Each row of the table is one of 9 point defects in crystals that contain oxygen. The columns give the change in volume per atom and maximum gap near the Fermi level from vdW-DF-cx calculations. SIESTA 5.4.2 was used for all of them.

```
crystal    crystal structure                      defect  change in volume (%)  max. gap near the Fermi level (eV)
TiSiO4                   I-4  Ag-doped, cell of 24 atoms               -12.897                                2.66
La2O3                   Ia-3   Y-doped, cell of 40 atoms                -1.219                                3.45
MgZn3O4                   Pm                    8.33% Al                 0.285                                1.37
ScGaCu2O4              P-3m1  Zn-doped, cell of 32 atoms                 0.545                                1.54
Ta2O5                   Cmmm                       10% N                 1.183                                1.16
NbVMoO8                   Cm                     12.5% F                 1.595                                0.74
SrTiO3                  Imma                     16.7% F                 2.613                                2.28
Zn3AlInO6                R3m                    4.17% Cl                 3.050                                1.34
Hf3SnO8                 Immm  Bi-doped, cell of 24 atoms                 3.280                                0.97
```

The maximum gap near the Fermi level and the change in volume per atom tend to move in opposite directions. A larger maximum gap near the Fermi level mostly comes with a smaller change in volume per atom. An exception appears with SrTiO3 with 16.7% F and MgZn3O4 with 8.33% Al. Of the two, SrTiO3 with 16.7% F has the larger maximum gap near the Fermi level: 2.28 eV versus 1.37 eV. Its change in volume per atom, however, is larger: 2.613 % versus 0.285 %. Bi-doped Hf3SnO8 has the largest change in volume per atom here, 3.280 %. Ag-doped TiSiO4 has the smallest, -12.897 %.